For 21 crystals that contain nickel we calculated net spin moments per atom with optB88-vdW, using SIESTA, and collected the results in the table. Structural relaxation was done beforehand, with PBE. The mean atomic mass needs no calculation, since the formula already fixes it.

| crystal | structure | net moment per atom (μB) | mean atomic mass (u) |
|---|---|---|---|
| BeFeNi2 | P4/mmm | 0.783 | 46 |
| FeNi3 | Cu3Au type | 1.187 | 58 |
| Fe7Ni | Cmmm | 2.072 | 56 |
| MnFeNi2 | Pmmm | 1.847 | 57 |
| FeNi4 | C2/m | 1.016 | 58 |
| MnNiAs2 | P-3m1 | 0.592 | 66 |
| Ni5Pt | P2/m | 0.588 | 81 |
| Ni2CuIr | I4/mmm | 0.215 | 93 |
| MnCo2Ni | P4mm | 0.910 | 58 |
| Fe2Ni5Ir | I4/mmm | 1.180 | 75 |
| NiCu | P4/nmm | 0.193 | 61 |
| Ni2CuIr | Pmmm | 0.117 | 93 |
| Ni2CuIr | P4/mmm | 0.361 | 93 |
| Co2Ni2PdPt3 | Pmm2 | 0.841 | 116 |
| Mn2Ni2N | Cmmm | 1.230 | 48 |
| CoNiF4 | Cmmm | 0.167 | 32 |
| Ni3Pt | P2/m | 0.518 | 93 |
| MnFeNi9Pt | P3m1 | 0.988 | 70 |
| Zr2CoNi2RuSi4 | C222 | 0.050 | 57 |
| NiRu | Cmmm | 0.001 | 80 |
| ZnFeNiO4 | Imma | 0.000 | 35 |

The net spin moments per atom do not follow the mean atomic masses in any recognisable pattern. For FeNi4 and Zr2CoNi2RuSi4 the mean atomic mass is almost the same, 58 u and 57 u, but the net spin moments per atom differ clearly, at 1.016 μB and 0.050 μB. Of the crystals in the table, 8 contain iron. Their mean net spin moment per atom is 1.134 μB, and that of the others is 0.445 μB. Of all entries, Fe7Ni has the largest net spin moment per atom (2.072 μB) and ZnFeNiO4 the smallest net spin moment per atom (0.000 μB).